### Ionisation energy, electron affinity and band gap for single layers

This table holds 12 single layers. Its columns give the ionisation energy, electron affinity and band gap. All values came from LDA calculations in SIESTA 5.4.2.

```
crystal       ionisation energy (eV)  electron affinity (eV)  band gap (eV)
AlN                              5.8                    2.46           3.30
ZnPbCl6                          8.0                    6.49           1.51
PtSn2S6                          6.5                    5.11           1.36
Zn3Si2PbCl18                     7.7                    6.43           1.25
PbSe                             4.6                    3.40           1.22
VReSe4                           5.4                    4.31           1.12
Bi4Te3Se3                        5.8                    4.94           0.91
MoTe4Br                          5.3                    4.40           0.86
BP                               5.3                    4.47           0.85
Zn3NiBr8                         6.1                    5.38           0.69
GeSnBi4Te8                       5.2                    4.47           0.68
P                                4.9                    4.28           0.61
```

Ionisation energy and electron affinity tended to rise together. A higher ionisation energy usually came with a larger electron affinity. AlN went against this. Its ionisation energy was higher than that of GeSnBi4Te8 (5.8 eV against 5.2 eV). Yet its electron affinity was smaller: 2.46 eV against 4.47 eV.

Among the crystals that contain zinc, 3 in all, the electron affinity averaged 6.10 eV. The remaining crystals averaged 4.20 eV. Of all the crystals, ZnPbCl6 reached the largest electron affinity: 6.49 eV. AlN had the smallest electron affinity: 2.46 eV.